Here are minimum direct gap, mean nearest-neighbour distance and effective electron mass for 9 crystals that contain gallium. All values come from WC calculations run in SIESTA 5.4.2.

\begin{tabular}{lrrr}
\hline
crystal & minimum direct gap (eV) & mean nearest-neighbour distance (Å) & electron mass (mₑ) \\
\hline
Ga4P3F3 (Cm) & 1.9 & 2.1079 & 0.16 \\
Ga2HgS4 (I-4) & 1.7 & 2.3474 & 0.19 \\
GaAlP2 (P-4m2) & 1.6 & 2.3747 & 0.43 \\
Al3Ga2As4P (Imm2) & 1.2 & 2.4468 & 0.11 \\
Ga5As3P2 (Imm2) & 0.8 & 2.4033 & 0.05 \\
Ga4N3F3 (Cm) & 0.8 & 1.9554 & 0.16 \\
Al3GaSe6 (R3) & 0.7 & 2.5276 & 0.07 \\
AlGaAu2S4 (I-4) & 0.5 & 2.3405 & 0.10 \\
Ga3CuP2Se2 (P-4m2) & 0.4 & 2.3831 & 0.07 \\
\hline
\end{tabular}

Effective electron mass and minimum direct gap tend to go up together here: where the effective electron mass is larger, the minimum direct gap is mostly larger as well. Not every pair follows it. For AlGaAu2S4 the effective electron mass is 0.10 mₑ and for Ga5As3P2 it is 0.05 mₑ, but the minimum direct gap of AlGaAu2S4 (0.5 eV) is smaller than that of Ga5As3P2 (0.8 eV). Of all crystals in the table, Ga4P3F3 has the largest minimum direct gap (1.9 eV) and Ga3CuP2Se2 the smallest minimum direct gap (0.4 eV).